### Calculated volume per atom and density for crystals of space group P6_3/mmc

Here are 11 crystals of space group P6_3/mmc together with their volume per atom and density. These values are calculated, not measured: the method is LDA, and the program is VASP. The mean atomic mass is not a result of the calculations. It follows directly from the chemical formula.

\begin{tabular}{lrrr}
\hline
crystal & volume per atom (Å³) & mean atomic mass (u) & density (g/cm³) \\
\hline
NaF & 13.8 & 20.99 & 2.52 \\
MoS2 & 17.0 & 53.36 & 5.21 \\
Sn & 34.0 & 118.71 & 5.80 \\
P & 14.0 & 30.97 & 3.68 \\
KF & 21.1 & 29.05 & 2.29 \\
LiF & 8.7 & 12.97 & 2.48 \\
PbTe & 40.3 & 167.40 & 6.90 \\
AlN & 9.6 & 20.49 & 3.56 \\
LaF3 & 12.9 & 48.98 & 6.29 \\
Sr & 48.9 & 87.62 & 2.98 \\
Cr3Co & 10.6 & 53.73 & 8.39 \\
\hline
\end{tabular}

In most rows, the density is higher when the mean atomic mass is higher. This is a tendency rather than a strict rule. A departure from this is found for Sr and LaF3. Although the mean atomic mass of Sr is higher (87.62 u versus 48.98 u), its density is lower (2.98 g/cm³ versus 6.29 g/cm³). Why is Sr less dense than LaF3 when its atoms are heavier? Its volume per atom of 48.9 Å³ is enough larger than the 12.9 Å³ of LaF3 to outweigh the extra mass. Reading down the density column, Cr3Co has the highest value at 8.39 g/cm³, and KF has the lowest at 2.29 g/cm³. Among the crystals, 4 contain fluorine. Their density averages 3.40 g/cm³, and that of the other crystals averages 5.22 g/cm³.